Calculated band gaps: crystals that contain iodine

The table below collects the band gaps for 10 crystals that contain iodine, computed with PBE in FLEUR MaX-R8.1. Before any of these calculations, the crystal structures had been relaxed with r2SCAN, which is another method. As for the mean atomic mass, that's read straight off the formula rather than computed.

```
crystal            mean atomic mass (u)  band gap (eV)
CsI (rock salt)                   129.9          3.919
CsHgIBr2 (P4/mmm)                 124.0          0.000
CsNiI3 (P6_3/mmc)                 114.5          0.723
Cd2AsI (P-6m2)                    106.7          0.000
RbI (CsCl type)                   106.2          3.435
CaI2 (rutile)                      98.0          3.338
KI (rock salt)                     83.0          3.936
KI (CsCl type)                     83.0          3.328
Ca4IBr7 (Cm)                       70.5          3.988
LiI (rock salt)                    66.9          4.292
```

Similar band gap doesn't mean similar mean atomic mass, as CsI (3.919 eV) and KI (rock salt) (3.936 eV) show with a mean atomic mass of 129.9 u and 83.0 u respectively. Broadly, crystals with a larger band gap have a lower mean atomic mass, though not every pair follows this. One exception is CsI against Cd2AsI: CsI has the larger band gap (3.919 eV against 0.000 eV), yet its mean atomic mass is higher, 129.9 u against 106.7 u. If you put RbI next to KI (CsCl type), you see the tendency fail again. The band gap of RbI is larger (3.435 eV against 3.328 eV), but its mean atomic mass (106.2 u) is higher than that of KI (CsCl type) (83.0 u). The 3 crystals that contain caesium have a mean band gap of 1.547 eV, and the rest a mean of 3.188 eV.